The table below lists the band gap, formation energy and maximum atomic spin moment of 6 crystals of space group P-1 that contain oxygen, all calculated with PBEsol in Quantum ESPRESSO 7.5.

```
crystal    band gap (eV)  formation energy (eV/atom)  max. spin moment of an atom (μB)
NaMnO2              1.39                      -1.762                             3.036
LiMnO2              0.94                      -1.917                             3.005
NaMn3CrO8           0.00                      -1.847                             2.426
LiMn3CrO8           0.00                      -1.843                             2.413
Hf2TiVO8            0.00                      -3.136                             0.748
HfTi2VO8            0.00                      -3.026                             0.730
```

Looking at the maximum atomic spin moment, the values span from 0.730 μB for HfTi2VO8 to 3.036 μB for NaMnO2. The maximum atomic spin moment and the band gap broadly move together here, with a larger maximum atomic spin moment typically paired with a larger band gap.